For 11 crystals of space group Pnma, minimum direct gap, mean nearest-neighbour distance and density were calculated with PBEsol+D3, using SIESTA 5.4.2.

```
crystal  minimum direct gap (eV)  mean nearest-neighbour distance (Å)  density (g/cm³)
BaI2                       3.488                                 3.46            5.395
BaBr2                      4.393                                 3.23            5.063
BiSI                       1.572                                 2.84            7.195
BiSBr                      1.795                                 2.79            7.005
BiSCl                      1.641                                 2.75            6.396
Sb2Se3                     0.800                                 2.73            6.097
BiIO                       2.112                                 2.56            7.992
Li2S                       3.913                                 2.39            1.862
CaF2                       7.849                                 2.29            3.632
SbOF                       3.249                                 2.06            5.555
NaMgF3                     6.766                                 2.05            3.042
```

The highest density belongs to BiIO (7.992 g/cm³), the lowest to Li2S (1.862 g/cm³). Crystals with a higher density mostly have a smaller minimum direct gap. Compare BiIO and Sb2Se3: the density is higher for BiIO (7.992 g/cm³, against 6.097 g/cm³), but the minimum direct gap is larger (2.112 eV, against 0.800 eV). Going down the group, the density increases at every step: BiSCl 6.396 g/cm³, BiSBr 7.005 g/cm³, BiSI 7.195 g/cm³. 4 crystals here contain bismuth. Their density averages 7.147 g/cm³, against 4.378 g/cm³ for the others.